**Crystals of space group P1 compared by volume per atom, effective hole mass and formation energy**

Calculations with r2SCAN, run in the unnamed plane-wave code, provide the volume per atom, effective hole mass and formation energy of the 11 crystals of space group P1 in the table below.

```json
[
  {"crystal": "AlGa4Sb3AsP", "volume per atom (Å³)": 25.7, "hole mass (mₑ)": 0.128, "formation energy (eV/atom)": -0.32},
  {"crystal": "AlGa10InAs2P10", "volume per atom (Å³)": 21.3, "hole mass (mₑ)": 0.228, "formation energy (eV/atom)": -0.34},
  {"crystal": "BeCu2GeTeSe3", "volume per atom (Å³)": 21.5, "hole mass (mₑ)": 0.223, "formation energy (eV/atom)": -0.38},
  {"crystal": "SiSn3Se7S", "volume per atom (Å³)": 30.6, "hole mass (mₑ)": 0.649, "formation energy (eV/atom)": -0.43},
  {"crystal": "AlCd2AgTe4", "volume per atom (Å³)": 33.1, "hole mass (mₑ)": 0.513, "formation energy (eV/atom)": -0.47},
  {"crystal": "Al5InSbAs3P2", "volume per atom (Å³)": 23.9, "hole mass (mₑ)": 0.317, "formation energy (eV/atom)": -0.54},
  {"crystal": "Zn4Cd8Te4Se3S5", "volume per atom (Å³)": 27.2, "hole mass (mₑ)": 0.343, "formation energy (eV/atom)": -0.71},
  {"crystal": "MgZnSn6O8", "volume per atom (Å³)": 17.7, "hole mass (mₑ)": 1.038, "formation energy (eV/atom)": -1.48},
  {"crystal": "ScAlGa6O12", "volume per atom (Å³)": 10.7, "hole mass (mₑ)": 4.639, "formation energy (eV/atom)": -2.40},
  {"crystal": "Ta3VO10", "volume per atom (Å³)": 11.5, "hole mass (mₑ)": 4.023, "formation energy (eV/atom)": -2.91},
  {"crystal": "TaNbO5", "volume per atom (Å³)": 12.8, "hole mass (mₑ)": 2.041, "formation energy (eV/atom)": -2.93}
]
```

The lowest formation energy belongs to TaNbO5 (-2.93 eV/atom), the highest formation energy to AlGa4Sb3AsP (-0.32 eV/atom). In most cases, a crystal with a larger effective hole mass shows a lower formation energy. The tendency does not hold for SiSn3Se7S and Al5InSbAs3P2. Although SiSn3Se7S has a larger effective hole mass (0.649 mₑ against 0.317 mₑ), its formation energy is higher than that of Al5InSbAs3P2 (-0.43 eV/atom against -0.54 eV/atom).